For 16 crystals of four elements, the table gives the densities of states near the Fermi level. These are calculated values, obtained with LDA in FLEUR. Before these calculations, the structures were relaxed with a different method, PBE. The mean atomic mass is fixed by the composition, so it is given here without any calculation.

| crystal | structure | DOS within 0.2 eV of the Fermi level (states/eV per atom) | mean atomic mass (u) |
|---|---|---|---|
| Ni2Ru2SiGe | P-6m2 | 0.797 | 70 |
| CoPt3Si3Ge | Pm | 0.306 | 100 |
| HfTi2CN2 | Immm | 0.336 | 52 |
| FeBiAsS | P4/nmm | 0.698 | 93 |
| NbCoRuMo | Pmmm | 1.094 | 87 |
| SrCaRu2O6 | P4/mmm | 0.887 | 43 |
| Ga2Fe3Co3Ir2 | P4mm | 0.634 | 87 |
| Mn2Al2GaGe | P4mm | 0.318 | 51 |
| Hf2NbMoC4 | R3m | 0.327 | 74 |
| Zr2VRu3Si3 | Amm2 | 0.757 | 69 |
| Ni2PtRuSi4 | Pm | 0.357 | 66 |
| Ni4CuAgSn2 | R-3m | 0.558 | 80 |
| BaAlCdSi2 | P3m1 | 0.470 | 67 |
| Zr3CoNi2Si3 | P3m1 | 0.563 | 59 |
| YHfFe2Co2 | Imm2 | 1.089 | 83 |
| HfCoNiSi2 | I-4m2 | 0.790 | 70 |

We find no clear connection between the mean atomic mass and the density of states near the Fermi level of these crystals.